# Mean nearest-neighbour distance and surface energy of films that contain indium

The mean nearest-neighbour distance and surface energy shown for the following 11 films that contain indium were obtained by calculation, with MACE-MPA-0+D3(BJ) as the method and MACE as the code.

| crystal | crystal structure | film | mean nearest-neighbour distance (Å) | surface energy (J/m²) |
|---|---|---|---|---|
| InSe(001) | Pnnm | 4.1 Å | 2.6809 | 0.266 |
| InAgS2(110) | I-42d | 4.1 Å | 2.4389 | 0.520 |
| GaInS3(11-20) | R3c | 9.5 Å | 2.3340 | 0.552 |
| In6SbAs2P3(10-10) | P31m | 12.8 Å | 2.5769 | 0.625 |
| In2AsP(11-20) | R3m | 6.4 Å | 2.5528 | 0.717 |
| GaInP2(11-20) | P3m1 | 6.0 Å | 2.3863 | 0.752 |
| In5AsP4(100) | I-4m2 | 6.4 Å | 2.5387 | 0.756 |
| AlInO3(10-10) | P6_3/mmc | 8.5 Å | 1.9140 | 1.219 |
| Y2Sc2InN5(110) | I4mm | 7.0 Å | 2.2318 | 1.379 |
| GaInN2(11-20) | R-3m | 4.7 Å | 2.1067 | 1.857 |
| YScIn2N4(010) | C2/m | 8.3 Å | 2.2271 | 2.119 |

The highest surface energy in the table belongs to YScIn2N4(010), at 2.119 J/m², and the lowest to InSe(001), at 0.266 J/m². As a rule, the surface energy is lower where the mean nearest-neighbour distance is larger, though the trend is not strict. The trend does not hold for In5AsP4(100) and GaInS3(11-20). Although In5AsP4(100) has a larger mean nearest-neighbour distance (2.5387 Å versus 2.3340 Å), its surface energy is higher, at 0.756 J/m² compared with 0.552 J/m². The same kind of exception appears for In6SbAs2P3(10-10) and InAgS2(110). Of the two, In6SbAs2P3(10-10) has the larger mean nearest-neighbour distance, 2.5769 Å against 2.4389 Å, but its surface energy is higher: 0.625 J/m² against 0.520 J/m² for InAgS2(110). Of the crystals listed, 3 contain nitrogen. Their mean surface energy is 1.785 J/m², compared with 0.676 J/m² for the others.